Below are 14 sheets that contain selenium, each with its layer spacing and density of states near the Fermi level as calculated with PBE+D3(BJ) in GPAW.

```json
[
  {"crystal": "NbSe2", "form": "parallel, Se over Se", "layer spacing (Å)": 6.7390, "DOS within 0.2 eV of the Fermi level (states/eV per atom)": 0.89},
  {"crystal": "Fe2TeSe", "form": "2 layers", "layer spacing (Å)": 6.2982, "DOS within 0.2 eV of the Fermi level (states/eV per atom)": 0.66},
  {"crystal": "Hf2VSe2S4", "form": "2 layers", "layer spacing (Å)": 5.8352, "DOS within 0.2 eV of the Fermi level (states/eV per atom)": 0.48},
  {"crystal": "HgSnSe3", "form": "3 layers", "layer spacing (Å)": 9.2604, "DOS within 0.2 eV of the Fermi level (states/eV per atom)": 0.46},
  {"crystal": "TaSnSe4", "form": "3 layers", "layer spacing (Å)": 5.9420, "DOS within 0.2 eV of the Fermi level (states/eV per atom)": 0.40},
  {"crystal": "VSn2Se3S3", "form": "2 layers", "layer spacing (Å)": 5.7463, "DOS within 0.2 eV of the Fermi level (states/eV per atom)": 0.34},
  {"crystal": "Hf3TaSe5S3", "form": "2 layers", "layer spacing (Å)": 6.0249, "DOS within 0.2 eV of the Fermi level (states/eV per atom)": 0.29},
  {"crystal": "HfTiTe2Se2", "form": "2 layers", "layer spacing (Å)": 6.3652, "DOS within 0.2 eV of the Fermi level (states/eV per atom)": 0.28},
  {"crystal": "GeSe2", "form": "3 layers", "layer spacing (Å)": 5.9759, "DOS within 0.2 eV of the Fermi level (states/eV per atom)": 0.27},
  {"crystal": "TiSnSe4", "form": "2 layers", "layer spacing (Å)": 6.0069, "DOS within 0.2 eV of the Fermi level (states/eV per atom)": 0.22},
  {"crystal": "HfTeSe", "form": "5 layers", "layer spacing (Å)": 6.3839, "DOS within 0.2 eV of the Fermi level (states/eV per atom)": 0.22},
  {"crystal": "TiSnSe3S", "form": "2 layers", "layer spacing (Å)": 5.9897, "DOS within 0.2 eV of the Fermi level (states/eV per atom)": 0.22},
  {"crystal": "Pt2TeSeS2", "form": "3 layers", "layer spacing (Å)": 9.6276, "DOS within 0.2 eV of the Fermi level (states/eV per atom)": 0.20},
  {"crystal": "ZrPtTe2Se2", "form": "2 layers", "layer spacing (Å)": 5.9266, "DOS within 0.2 eV of the Fermi level (states/eV per atom)": 0.17}
]
```

The layer spacing does not follow the density of states near the Fermi level in any clear way here. The density of states near the Fermi level ranges from 0.17 states/eV per atom for ZrPtTe2Se2 to 0.89 states/eV per atom for NbSe2.